**Calculated net spin moment per atom, degree of spin polarisation near the Fermi level and density of states near the Fermi level of crystals of space group Pmn2_1**

Calculated values of the net spin moment per atom, degree of spin polarisation near the Fermi level and density of states near the Fermi level are presented for 6 crystals of space group Pmn2_1. The calculations were carried out with GPAW at the PBE level. Values of the mean atomic mass are derived from the formula rather than from the calculations.

```
crystal,net moment per atom (μB),degree of spin polarisation (%),mean atomic mass (u),DOS within 0.2 eV of the Fermi level (states/eV per atom)
MnCoAs2,0.3,63.33,65.9,0.8
CrTeC,0.7,66.26,63.9,0.3
CrFeBP,0.5,35.06,37.4,0.6
FeCoB2,0.3,65.37,34.1,0.6
MnCoB2,0.5,46.08,33.9,0.5
TiFeB2,0.3,2.96,31.3,0.6
```

The density of states near the Fermi level is highest for MnCoAs2, at 0.8 states/eV per atom, and lowest for CrTeC, at 0.3 states/eV per atom. A larger net spin moment per atom is, for the most part, accompanied by a lower density of states near the Fermi level.